The following table holds calculated values of the minimum direct gaps for 10 crystals that contain oxygen. The calculations were done with optB88-vdW in SIESTA 5.4.2. All structures used here had first been relaxed with HSE06. The column with the mean atomic mass is given by the formula alone and is not a calculated result.

| crystal | structure | minimum direct gap (eV) | mean atomic mass (u) |
|---|---|---|---|
| GeCO4 | I-4 | 5.50 | 25 |
| SiGeO4 | I-4 | 5.08 | 27 |
| TiGeO4 | I-4 | 4.46 | 31 |
| ZnSiO3 | R-3 | 4.36 | 28 |
| Mg2GeO4 | I-42d | 3.36 | 26 |
| GeSnO4 | I-4 | 3.23 | 43 |
| Ca2SnO4 | Pbam | 2.94 | 38 |
| NbAlPb2O6 | Fm-3m | 2.78 | 63 |
| V2Zn2O7 | C2/m | 2.75 | 31 |
| BiO2 | C2/c | 1.35 | 80 |

Of all crystals listed, GeCO4 has the largest minimum direct gap, at 5.50 eV, and BiO2 the smallest, at 1.35 eV. The minimum direct gap and the mean atomic mass broadly run in opposite directions: the crystals with a larger minimum direct gap mostly have a lower mean atomic mass. An exception is seen with GeSnO4 and V2Zn2O7: GeSnO4 has the larger minimum direct gap (3.23 eV against 2.75 eV), yet its mean atomic mass (43 u) is higher than that of V2Zn2O7 (31 u). A clear difference in mean atomic mass (63 u against 31 u) is found between NbAlPb2O6 and V2Zn2O7, even though their minimum direct gaps (2.78 eV and 2.75 eV) are close.